Table of maximum atomic spin moment, maximum gap near the Fermi level, change in volume per atom and distance to the site's neighbours for point defects in crystals that contain carbon

Below are the maximum atomic spin moment, maximum gap near the Fermi level, change in volume per atom and distance to the site's neighbours for 6 point defects in crystals that contain carbon. All values were calculated with r2SCAN using the unnamed code.

```
crystal  crystal structure                      defect  max. spin moment of an atom (μB)  max. gap near the Fermi level (eV)  change in volume (%)  mean distance to neighbours (Å)
Mg2C          antifluorite  Co-doped, cell of 48 atoms                             2.258                                0.80                  -0.8                            2.310
TiSiC2                 R3m   N-doped, cell of 48 atoms                             0.076                                0.52                  -0.4                            1.979
SiC                 P6_3mc                     3.12% O                             0.000                                0.43                   0.4                            2.144
HfSi4C5                I-4   B-doped, cell of 40 atoms                             0.172                                1.61                   1.1                            2.019
CuCSN                  R3m  Al-doped, cell of 52 atoms                             0.466                                0.94                   1.2                            1.723
ZnCN2                I-42d  Se-doped, cell of 32 atoms                             0.167                                1.28                   5.0                            1.921
```

- At the top of the range of change in volume per atom is Se-doped ZnCN2 with 5.0 %. At the bottom is Co-doped Mg2C with -0.8 %.
- A larger distance to the site's neighbours mostly goes with a smaller change in volume per atom in this table.
- Against this tendency, SiC with 3.12% O has a larger distance to the site's neighbours than N-doped TiSiC2 (2.144 Å against 1.979 Å) and still a larger change in volume per atom (0.4 % against -0.4 %).